## Computed minimum optical phonon frequency and volume per atom for a set of crystals of space group P4mm

The following table holds results for 16 crystals of space group P4mm, namely their minimum optical phonon frequency and volume per atom. These were computed with PET-OMAD-S in UPET 0.3.1.

```
crystal,min. optical phonon at Γ (cm⁻¹),volume per atom (Å³)
CoSbO3,-186.5,10.91
MgTaOs2C4,-25.3,11.58
Al3NiRhRu,119.9,12.69
CrSO6,-245.2,13.20
TiAlCu2,171.3,13.41
W3MoSi5Ge3,77.3,13.92
WMoO6,-164.9,13.94
WTeO6,-144.4,14.27
Cu3Ag3Sn2,42.9,16.28
Hf2Si2PCl,99.8,16.52
Hf2Si2PBr,98.5,17.19
Mg2ZnGeS4,35.2,17.42
Hf2HgN2,-34.3,18.49
Hf2Si2PI,72.2,19.55
InAuSn2,29.9,23.27
KNaAl2Ge2,86.5,23.46
```

Looking at the minimum optical phonon frequency column, TiAlCu2 comes out on top with 171.3 cm⁻¹ and CrSO6 at the bottom with -245.2 cm⁻¹. Knowing the volume per atom of a crystal in this set says little about its minimum optical phonon frequency. In the series Hf2Si2PCl 99.8 cm⁻¹, Hf2Si2PBr 98.5 cm⁻¹, Hf2Si2PI 72.2 cm⁻¹, only one element changes, moving down a group of the periodic table, and the minimum optical phonon frequency falls at each step. Negative entries in the phonon frequency table represent imaginary frequencies. Where such a value appears, the structure is not stable in the form given.